I ran PBEsol calculations in VASP for 15 crystals of space group P2/m that contain nitrogen. The table gives their lattice parameter b and volume per atom.

| crystal | b (Å) | volume per atom (Å³) |
|---|---|---|
| Al5InN6 | 2.939 | 9.046 |
| ZrTi7N8 | 3.007 | 9.636 |
| Sc4Al3InN8 | 3.073 | 10.401 |
| Sc4Al2GaInN8 | 3.088 | 10.528 |
| Hf3Nb3CN5 | 3.145 | 11.047 |
| ZrHfN2 | 3.198 | 11.568 |
| Zr3Hf3CN5 | 3.211 | 11.723 |
| Zr6HfRuN8 | 3.214 | 11.468 |
| AlIn5N6 | 3.223 | 11.894 |
| Y4Sc3AlN8 | 3.272 | 12.402 |
| Y4Sc3GaN8 | 3.280 | 12.557 |
| Li4LaNbN4 | 3.303 | 11.089 |
| SrCu2N2 | 3.308 | 13.675 |
| Y2AlInN4 | 3.324 | 12.386 |
| Y4Sc3InN8 | 3.325 | 12.912 |

Crystals with a larger volume per atom mostly have a larger lattice parameter b as well. It is a tendency, not a strict rule. Against this, Zr3Hf3CN5 has a larger volume per atom than Li4LaNbN4 (11.723 Å³ against 11.089 Å³). Its lattice parameter b, 3.211 Å, is smaller than that of Li4LaNbN4, 3.303 Å.